The mean nearest-neighbour distance and density were calculated for 16 crystals of space group Cm that contain phosphorus. The method is GFN1-xTB. The program is tblite 0.8.0. The mean atomic mass comes from the formula, not from the calculations.

```json
[
  {"crystal": "Ga7InAs3P5", "mean nearest-neighbour distance (Å)": 2.442, "mean atomic mass (u)": 61.4, "density (g/cm³)": 4.4},
  {"crystal": "AlGa4SbAs2P2", "mean nearest-neighbour distance (Å)": 2.444, "mean atomic mass (u)": 63.9, "density (g/cm³)": 4.5},
  {"crystal": "Ga3InSbP3", "mean nearest-neighbour distance (Å)": 2.447, "mean atomic mass (u)": 67.3, "density (g/cm³)": 4.6},
  {"crystal": "In6SbP5", "mean nearest-neighbour distance (Å)": 2.597, "mean atomic mass (u)": 80.5, "density (g/cm³)": 4.8},
  {"crystal": "Al3Ga3As5P", "mean nearest-neighbour distance (Å)": 2.421, "mean atomic mass (u)": 58.0, "density (g/cm³)": 4.3},
  {"crystal": "Al2Ga2InAs4P", "mean nearest-neighbour distance (Å)": 2.415, "mean atomic mass (u)": 63.9, "density (g/cm³)": 4.6},
  {"crystal": "Al5GaAs3P3", "mean nearest-neighbour distance (Å)": 2.391, "mean atomic mass (u)": 43.5, "density (g/cm³)": 3.3},
  {"crystal": "Al2In3P5", "mean nearest-neighbour distance (Å)": 2.483, "mean atomic mass (u)": 55.3, "density (g/cm³)": 3.8},
  {"crystal": "Al7As3P4", "mean nearest-neighbour distance (Å)": 2.387, "mean atomic mass (u)": 38.4, "density (g/cm³)": 3.0},
  {"crystal": "Al5InAs3P3", "mean nearest-neighbour distance (Å)": 2.396, "mean atomic mass (u)": 47.3, "density (g/cm³)": 3.5},
  {"crystal": "AlGa3In2P6", "mean nearest-neighbour distance (Å)": 2.486, "mean atomic mass (u)": 54.3, "density (g/cm³)": 4.3},
  {"crystal": "Al3As2P", "mean nearest-neighbour distance (Å)": 2.386, "mean atomic mass (u)": 43.6, "density (g/cm³)": 3.4},
  {"crystal": "Al2Ga2InAs2P3", "mean nearest-neighbour distance (Å)": 2.404, "mean atomic mass (u)": 55.1, "density (g/cm³)": 4.0},
  {"crystal": "Al2InP3", "mean nearest-neighbour distance (Å)": 2.418, "mean atomic mass (u)": 43.6, "density (g/cm³)": 3.1},
  {"crystal": "Al4As2PN", "mean nearest-neighbour distance (Å)": 2.185, "mean atomic mass (u)": 37.8, "density (g/cm³)": 3.3},
  {"crystal": "Al5GaP6", "mean nearest-neighbour distance (Å)": 2.404, "mean atomic mass (u)": 32.5, "density (g/cm³)": 2.5}
]
```

The mean atomic mass and the mean nearest-neighbour distance tend to rise together. A higher mean atomic mass mostly goes with a larger mean nearest-neighbour distance. Compare Al2Ga2InAs4P and AlGa3In2P6. Al2Ga2InAs4P has a higher mean atomic mass, 63.9 u against 54.3 u. Yet its mean nearest-neighbour distance is smaller, 2.415 Å against 2.486 Å. The mean nearest-neighbour distance ranges from 2.185 Å for Al4As2PN to 2.597 Å for In6SbP5.